### Calculated change in volume per atom and substitution energy of phosphorus-doped crystals

Here you find 9 phosphorus-doped crystals with their change in volume per atom and substitution energy, each calculated with SevenNet-l3i5 in SevenNet.

\begin{tabular}{lrrrr}
\hline
crystal & crystal structure & defect & change in volume (\%) & substitution energy (eV) \\
\hline
Si4GeC3 & P-43m & P-doped, cell of 32 atoms & 5.33 & -0.236 \\
SiGe6 & R-3m & P-doped, cell of 42 atoms & -0.36 & 0.060 \\
Nb2CN & Amm2 & P-doped, cell of 24 atoms & 3.92 & 0.200 \\
TaNbC & P3m1 & P-doped, cell of 27 atoms & 2.93 & 1.026 \\
In5AgSe4S4 & P-42m & P-doped, cell of 28 atoms & -1.43 & 1.511 \\
TaN & NiAs type & P-doped, cell of 36 atoms & 2.37 & 1.696 \\
CuPb2TeO6 & I4/m & P-doped, cell of 50 atoms & 4.06 & 2.689 \\
MgTa2O6 & Pmn2\_1 & P-doped, cell of 36 atoms & 2.13 & 6.497 \\
ScAlO3 & R32 & P-doped, cell of 40 atoms & 4.80 & 8.087 \\
\hline
\end{tabular}

The change in volume per atom is largest for P-doped Si4GeC3, at 5.33 %, and smallest for P-doped In5AgSe4S4, at -1.43 %. If you sort by change in volume per atom, the substitution energies come out with no clear pattern. The 3 crystals that contain carbon have a mean change in volume per atom of 4.06 %. The others average 1.93 %.